# Surface energy and mean nearest-neighbour distance for a set of films with (11-20) faces

Listed below are 11 films with (11-20) faces, each with its surface energy and mean nearest-neighbour distance, all calculated with PET-OMat-S as implemented in UPET.

```
crystal	crystal structure	film	surface energy (J/m²)	mean nearest-neighbour distance (Å)
Ag(11-20)	hcp	4.4 Å	0.85	2.85
Mg4Se3S(11-20)	P-6m2	11.1 Å	0.40	2.54
Al2In3Sb4As(11-20)	R3m	8.9 Å	0.35	2.70
Ni(11-20)	hcp	3.7 Å	2.36	2.33
MnCu(11-20)	R-3m	6.4 Å	1.74	2.54
GaInAs2(11-20)	P3m1	6.3 Å	0.43	2.52
Y3In2N5(11-20)	R-3m	6.9 Å	1.70	2.22
Be2GaCo4Ge(11-20)	R-3m	9.6 Å	1.97	2.33
Al2AsP(11-20)	P3m1	11.9 Å	0.69	2.38
HfNbN2(11-20)	P-3m1	6.0 Å	2.03	2.11
AlAs(11-20)	NiAs type	9.4 Å	0.59	2.55
```

Ni(11-20) stands at the upper end of the range, with a surface energy of 2.36 J/m², and Al2In3Sb4As(11-20) at the lower end, with 0.35 J/m². As a rule, though with some exceptions, the crystals with a higher surface energy are those with a smaller mean nearest-neighbour distance. Ag(11-20) departs from this trend. Its surface energy is higher than that of Mg4Se3S(11-20) (0.85 J/m² against 0.40 J/m²), yet its mean nearest-neighbour distance is larger (2.85 Å against 2.54 Å). The mean surface energy is 0.52 J/m² among the 4 crystals that contain arsenic and 1.58 J/m² among those that do not.